Calculated volume per atom and density for crystals of space group Pnnm

The table below lists volume per atom and density for 14 crystals of space group Pnnm, all calculated with PET-OMat-S in UPET.

```json
[
  {"crystal": "OsSb2", "volume per atom (Å³)": 22.119, "density (g/cm³)": 10.854},
  {"crystal": "OsAs2", "volume per atom (Å³)": 17.412, "density (g/cm³)": 10.811},
  {"crystal": "WSb2", "volume per atom (Å³)": 23.584, "density (g/cm³)": 10.030},
  {"crystal": "OsP2", "volume per atom (Å³)": 14.954, "density (g/cm³)": 9.334},
  {"crystal": "PtSe2", "volume per atom (Å³)": 21.290, "density (g/cm³)": 9.178},
  {"crystal": "RhTe2", "volume per atom (Å³)": 24.437, "density (g/cm³)": 8.111},
  {"crystal": "CoSe2", "volume per atom (Å³)": 17.312, "density (g/cm³)": 6.934},
  {"crystal": "NiSe2", "volume per atom (Å³)": 18.082, "density (g/cm³)": 6.632},
  {"crystal": "Sr2LiGe3", "volume per atom (Å³)": 25.662, "density (g/cm³)": 4.315},
  {"crystal": "WP2O8", "volume per atom (Å³)": 14.105, "density (g/cm³)": 4.000},
  {"crystal": "CaI2", "volume per atom (Å³)": 42.865, "density (g/cm³)": 3.795},
  {"crystal": "CaBr2", "volume per atom (Å³)": 34.447, "density (g/cm³)": 3.212},
  {"crystal": "MoP2O8", "volume per atom (Å³)": 13.921, "density (g/cm³)": 3.100},
  {"crystal": "Mg2C3", "volume per atom (Å³)": 12.860, "density (g/cm³)": 2.186}
]
```

Comparing volume per atom with density across the table, I don't see a clear pattern. Density is the mean atomic mass divided by the volume per atom. With mass in u and volume in Å³, multiplying by 1.6605 gives g/cm³. The volume per atom of OsAs2 (17.412 Å³) is close to that of CoSe2 (17.312 Å³). Their density, however, is 10.811 g/cm³ and 6.934 g/cm³ respectively. Mean volume per atom: 14.327 Å³ for the 3 crystals that contain phosphorus, 23.643 Å³ for all the others. In the series OsP2 14.954 Å³, OsAs2 17.412 Å³, OsSb2 22.119 Å³, each step down the group increases the volume per atom.